**Crystals that contain zinc: volume per atom and density**

For 12 crystals that contain zinc the table gives volume per atom and density. The numbers were calculated with MACE-MPA-0, run in MACE 0.3.16. The formula alone gives the mean atomic mass. It does not depend on the calculations.

| crystal | structure | mean atomic mass (u) | volume per atom (Å³) | density (g/cm³) |
|---|---|---|---|---|
| ZnHg2SeS2 | P3m1 | 101.6 | 25.96 | 6.5 |
| Zn2HgSe3 | I2_12_12_1 | 94.7 | 23.32 | 6.7 |
| ZnBe3Cd2Te3Se3 | P31m | 78.1 | 25.22 | 5.1 |
| ZnCo2Ge | Heusler | 64.0 | 11.87 | 8.9 |
| ZnCdO2 | R3m | 52.4 | 14.57 | 6.0 |
| HfZn4SnO8 | P2/m | 49.1 | 12.11 | 6.7 |
| ScZnInO4 | R3m | 41.3 | 13.10 | 5.2 |
| ZnCuO2 | R3m | 40.2 | 12.07 | 5.5 |
| ZnCu3O4 | Cmmm | 40.0 | 9.79 | 6.8 |
| MgZn2CuO4 | Cm | 35.3 | 12.25 | 4.8 |
| MgSc4ZnO8 | F-43m | 28.4 | 12.25 | 3.8 |
| LiZnF3 | Cmcm | 25.9 | 10.87 | 4.0 |

The volume per atom spans from ZnCu3O4, at 9.79 Å³, to ZnHg2SeS2, at 25.96 Å³. On the whole, the crystals with a higher mean atomic mass are also the ones with a larger volume per atom. Take ZnCo2Ge and MgZn2CuO4: the mean atomic mass is higher for ZnCo2Ge (64.0 u against 35.3 u), but the volume per atom is smaller (11.87 Å³ against 12.25 Å³). The mean volume per atom is 24.83 Å³ for the 3 crystals that contain selenium and 12.10 Å³ for all the others.